**Surface energy, work function and density of states near the Fermi level of films that contain ruthenium: calculated values**

For 11 films that contain ruthenium I computed the surface energy, work function and density of states near the Fermi level with PBEsol in VASP. The table gives the results.

| crystal | crystal structure | film | surface energy (J/m²) | work function (eV) | DOS within 0.2 eV of the Fermi level (states/eV per atom) |
|---|---|---|---|---|---|
| Fe2RuPb(110) | Heusler | 6.5 Å | 1.1 | 4.4 | 1.16 |
| TaNbRu2(100) | P2/m | 4.5 Å | 2.4 | 4.5 | 0.83 |
| CoNiRu(11-20) | P3m1 | 5.1 Å | 2.8 | 4.6 | 1.69 |
| IrRu3(100) | Imm2 | 6.7 Å | 3.8 | 4.6 | 1.30 |
| NiRuSi2(110) | P4/mmm | 8.2 Å | 1.3 | 4.8 | 0.56 |
| Al4Co3Ni2Ru3(100) | P2/m | 6.1 Å | 2.4 | 4.9 | 1.15 |
| Co3Ru2Si5(110) | P4/mmm | 4.1 Å | 1.6 | 5.1 | 0.65 |
| PdRu3(111) | Cu3Au type | 8.7 Å | 2.5 | 5.2 | 1.53 |
| Ni3Ru(100) | Pmmn | 6.2 Å | 2.4 | 5.2 | 1.84 |
| VRuO4(100) | Cmmm | 9.8 Å | 1.1 | 5.3 | 0.54 |
| RuO2(100) | P4_2/mnm | 6.7 Å | 1.7 | 5.7 | 0.69 |

The density of states near the Fermi level ranges from 0.54 states/eV per atom for VRuO4(100) to 1.84 states/eV per atom for Ni3Ru(100). In general, where the surface energy is higher, the density of states near the Fermi level tends to be higher too. This does not hold for IrRu3(100) and Ni3Ru(100). With 3.8 J/m² against 2.4 J/m², IrRu3(100) has the higher surface energy, yet its density of states near the Fermi level is lower: 1.30 states/eV per atom against 1.84 states/eV per atom.